# Films with (10-10) faces: ionisation energy, electron affinity and minimum direct gap

The table below lists ionisation energy, electron affinity and minimum direct gap for 15 films with (10-10) faces, all calculated at the PBE level with SIESTA 5.4.2.

```json
[
  {"crystal": "Zn4Se3S(10-10)", "crystal structure": "–", "film": "14 Å, S at the surface", "ionisation energy (eV)": 5.82, "electron affinity (eV)": 4.0, "minimum direct gap (eV)": 1.8},
  {"crystal": "CaLiAs(10-10)", "crystal structure": "P-62m", "film": "18.6 Å", "ionisation energy (eV)": 2.41, "electron affinity (eV)": 1.3, "minimum direct gap (eV)": 1.1},
  {"crystal": "GaN(10-10)", "crystal structure": "wurtzite", "film": "5.5 Å", "ionisation energy (eV)": 5.71, "electron affinity (eV)": 3.9, "minimum direct gap (eV)": 2.0},
  {"crystal": "AlSb(10-10)", "crystal structure": "wurtzite", "film": "11.4 Å", "ionisation energy (eV)": 4.69, "electron affinity (eV)": 3.6, "minimum direct gap (eV)": 1.2},
  {"crystal": "MgZrN2(10-10)", "crystal structure": "R-3m", "film": "4.7 Å", "ionisation energy (eV)": 3.10, "electron affinity (eV)": 2.7, "minimum direct gap (eV)": 0.4},
  {"crystal": "MgZn3CdHgO6(10-10)", "crystal structure": "–", "film": "10 Å, Hg at the surface", "ionisation energy (eV)": 5.50, "electron affinity (eV)": 4.2, "minimum direct gap (eV)": 1.3},
  {"crystal": "CdS(10-10)", "crystal structure": "wurtzite", "film": "14.3 Å", "ionisation energy (eV)": 5.91, "electron affinity (eV)": 4.4, "minimum direct gap (eV)": 1.5},
  {"crystal": "Zn4TeSe3(10-10)", "crystal structure": "–", "film": "14 Å, Te at the surface", "ionisation energy (eV)": 4.72, "electron affinity (eV)": 3.7, "minimum direct gap (eV)": 1.0},
  {"crystal": "ZnS(10-10)", "crystal structure": "wurtzite", "film": "10.0 Å", "ionisation energy (eV)": 6.09, "electron affinity (eV)": 3.5, "minimum direct gap (eV)": 2.6},
  {"crystal": "GaSb(10-10)", "crystal structure": "wurtzite", "film": "7.6 Å", "ionisation energy (eV)": 4.47, "electron affinity (eV)": 3.8, "minimum direct gap (eV)": 0.8},
  {"crystal": "HfSiO4(10-10)", "crystal structure": "P6_3mc", "film": "5.1 Å", "ionisation energy (eV)": 7.44, "electron affinity (eV)": 2.8, "minimum direct gap (eV)": 4.6},
  {"crystal": "SiC(10-10)", "crystal structure": "wurtzite", "film": "8.0 Å, H-capped", "ionisation energy (eV)": 4.97, "electron affinity (eV)": 2.0, "minimum direct gap (eV)": 3.2},
  {"crystal": "YF3(10-10)", "crystal structure": "P-3m1", "film": "17.0 Å", "ionisation energy (eV)": 8.73, "electron affinity (eV)": 1.6, "minimum direct gap (eV)": 7.2},
  {"crystal": "ZnTe(10-10)", "crystal structure": "wurtzite", "film": "15.1 Å", "ionisation energy (eV)": 5.29, "electron affinity (eV)": 3.7, "minimum direct gap (eV)": 1.5},
  {"crystal": "AlP(10-10)", "crystal structure": "wurtzite", "film": "6.7 Å", "ionisation energy (eV)": 5.59, "electron affinity (eV)": 3.7, "minimum direct gap (eV)": 2.1}
]
```

At 4.4 eV, the electron affinity of CdS(10-10) is the largest in the set, while CaLiAs(10-10) comes lowest with 1.3 eV. In this table, minimum direct gap and electron affinity show no clear relation to each other. Taking the 3 crystals that contain sulfur separately, their mean electron affinity is 4.0 eV, and that of the others 3.1 eV.